Calculated volume per atom and band gap are given for 12 crystals that contain strontium. The calculations used LDA+U and were run in SIESTA 5.4.2.

| crystal | structure | volume per atom (Å³) | band gap (eV) |
|---|---|---|---|
| Sr2NiPtO6 | P-3m1 | 12.443 | 1.087 |
| SrCaTiPbO6 | I-4 | 12.605 | 1.591 |
| Sr2TiPbO6 | I4/m | 12.970 | 1.664 |
| BaSrCu4O4 | I-4m2 | 14.623 | 2.005 |
| Sr2ZrTiO6 | P4/mmm | 12.773 | 2.144 |
| BaSrTiO4 | I4mm | 13.954 | 2.191 |
| BaSrTiSnO6 | Pmmm | 12.807 | 2.537 |
| Sr3TiO5 | I4/mcm | 14.272 | 2.779 |
| SrHfTiPbO6 | I-4 | 12.499 | 2.787 |
| Sr2ZrTiO6 | I4/m | 12.495 | 3.015 |
| Sr2ZrSnO6 | I4/m | 13.236 | 3.991 |
| Sr2HfSnO6 | I4/m | 13.072 | 4.189 |

- Of the crystals listed, Sr2HfSnO6 has the largest band gap, at 4.189 eV, and Sr2NiPtO6 the smallest, at 1.087 eV.
- In these data the band gap is not a useful indicator of the volume per atom.
- The 3 crystals that contain tin have a mean band gap of 3.572 eV. For the others the mean is 2.140 eV.